### Overview of the density and band gap of crystals that contain strontium

The table below lists the density and band gap of 14 crystals that contain strontium, which I calculated with LDA in VASP 6.6.1. Unlike the other columns, the mean atomic mass was not calculated but obtained from the formula.

```
crystal               mean atomic mass (u)  density (g/cm³)  band gap (eV)
BaSrPb2O6 (P4mm)                      73.5             7.89          0.000
Ba3Sr3SnPbO2 (P-4m2)                 103.3             6.01          0.000
SrRu2O6 (P-31m)                       42.9             5.48          0.000
SrLaSi4 (P2/c)                        56.5             4.45          0.000
SrNbAsS6 (P312)                       49.8             3.62          0.000
SrMn2As2 (P-3m1)                      69.5             6.18          0.000
SrCaPt3O8 (R3m)                       64.7             8.07          0.693
SrPbO2 (P4mm)                         81.7             8.09          1.316
BaSrZrPbO6 (Pmmm)                     61.9             7.09          1.903
Sr2ZnWO6 (Fm-3m)                      52.0             7.12          2.591
Sr3CaZn2W2O12 (P1)                    49.7             6.93          2.956
SrZrHfPbO6 (F-43m)                    66.1             8.02          3.049
SrHf2PbO6 (P4/mmm)                    74.8             9.21          3.266
BaSrHf2O6 (Imm2)                      67.8             8.32          3.867
```

The density ranges from 3.62 g/cm³ for SrNbAsS6 to 9.21 g/cm³ for SrHf2PbO6. Looking at the band gaps and densities together, a larger band gap is mostly accompanied by a higher density. For Sr3CaZn2W2O12 and SrCaPt3O8, the trend is reversed: Sr3CaZn2W2O12 has the larger band gap of the two (2.956 eV and 0.693 eV), but the density of Sr3CaZn2W2O12 (6.93 g/cm³) is lower than that of SrCaPt3O8 (8.07 g/cm³). Separating the 11 crystals that contain oxygen from the rest gives mean densities of 7.48 g/cm³ and 4.75 g/cm³, respectively. I note that LDA usually gives band gaps smaller than those measured.